## Calculated bulk modulus, estimated Vickers hardness and Poisson's ratio for crystals of three elements

This table collects calculated bulk modulus, estimated Vickers hardness and Poisson's ratio for 9 crystals of three elements. The method throughout is r2SCAN+SOC, and the program is the unnamed code.

```
crystal         bulk modulus (GPa)  estimated Vickers hardness (GPa)  Poisson's ratio
Al4PN3 (P-43m)                 162                                15            0.252
AlIn3N4 (Pm)                   154                                10            0.306
Ga4PN3 (P-43m)                 153                                13            0.256
GaIn3N4 (Pm)                   150                                10            0.309
In4PN3 (P-43m)                 114                                 7            0.325
Ga7Sb3P4 (R3)                   70                                 7            0.230
Ga3In2As5 (C2)                  66                                 6            0.254
Ga7Sb3As4 (R3)                  63                                 6            0.232
Ga3In2Sb5 (C2)                  48                                 4            0.252
```

The estimated Vickers hardness ranges from 4 GPa for Ga3In2Sb5 to 15 GPa for Al4PN3. Broadly, the estimated Vickers hardness follows the bulk modulus: a higher bulk modulus mostly goes with a higher estimated Vickers hardness. AlIn3N4 and Ga4PN3 show an exception. The bulk modulus is higher for AlIn3N4 (154 GPa, against 153 GPa for Ga4PN3), yet the estimated Vickers hardness of AlIn3N4 is lower: 10 GPa against 13 GPa.